# Exercise: ionisation energy, surface energy and minimum direct gap for films with (100) faces

The table lists the ionisation energy, surface energy and minimum direct gap of 11 films with (100) faces. All values were calculated with PBE in CP2K.

```
crystal         crystal structure    film  ionisation energy (eV)  surface energy (J/m²)  minimum direct gap (eV)
YSc4N5(100)                  C2/m  14.1 Å                   3.860                   2.80                     0.30
NbAlO4(100)                  C2/m  17.5 Å                   7.662                   1.39                     3.26
HfTiO4(100)                  P2_1   9.9 Å                   7.282                   1.24                     2.43
HfO2(100)                P4_2/mnm   4.9 Å                   7.713                   1.16                     4.38
Sr2ZrTiO6(100)               I4/m  11.4 Å                   6.135                   0.97                     2.95
HfSnO4(100)                  Cmmm   6.7 Å                   7.686                   0.78                     1.55
Al2InP3(100)                 Imm2   8.0 Å                   5.783                   0.78                     1.78
ZrTiO4(100)                  C2/m  15.6 Å                   6.070                   0.78                     2.59
Nb2O5(100)                   C2/m  13.0 Å                   5.819                   0.58                     2.32
LaTaO4(100)                 I-4m2  10.0 Å                   5.228                   0.54                     2.85
SrBrF(100)                 P4/nmm   8.3 Å                   6.160                   0.42                     4.28
```

Compare the ionisation energy with the surface energy. No clear pattern appears. YSc4N5(100) has the highest surface energy in the table, 2.80 J/m². The lowest surface energy belongs to SrBrF(100), with 0.42 J/m².